The table below lists the transverse speed of sound, longitudinal speed of sound, Young's modulus and minimum direct gap of 10 crystals that contain oxygen, all calculated with HSE06 in VASP.

| crystal | transverse speed of sound (km/s) | longitudinal speed of sound (km/s) | Young's modulus (GPa) | minimum direct gap (eV) |
|---|---|---|---|---|
| LiTaO3 (cubic perovskite) | 4.2 | 7.61 | 296.6 | 4.58 |
| ZrSiO4 (I4_1/amd) | 4.8 | 8.94 | 279.7 | 6.81 |
| Hf2SiGeO8 (I-4m2) | 3.8 | 7.16 | 278.0 | 6.97 |
| Zr2SiGeO8 (I-4m2) | 4.4 | 8.37 | 257.4 | 6.79 |
| Ba2HfTiO6 (P4mm) | 3.8 | 6.35 | 254.3 | 4.11 |
| Ba2TiSnO6 (P4mm) | 3.8 | 6.46 | 240.0 | 4.77 |
| Ba2TiPbO6 (Fm-3m) | 3.5 | 6.10 | 228.6 | 3.13 |
| GaBiTeO6 (P312) | 3.1 | 5.82 | 181.1 | 3.81 |
| KTaO3 (Cmmm) | 3.2 | 6.03 | 179.0 | 4.25 |
| SiO2 (I-42d) | 3.9 | 5.68 | 68.8 | 7.59 |

Across the table, longitudinal speeds of sound run from 5.68 km/s for SiO2 to 8.94 km/s for ZrSiO4. Crystals with a higher Young's modulus tend to have a higher longitudinal speed of sound as well. The rule does not hold for every pair. LiTaO3 has a higher Young's modulus than ZrSiO4 (296.6 GPa against 279.7 GPa), yet a lower longitudinal speed of sound (7.61 km/s against 8.94 km/s).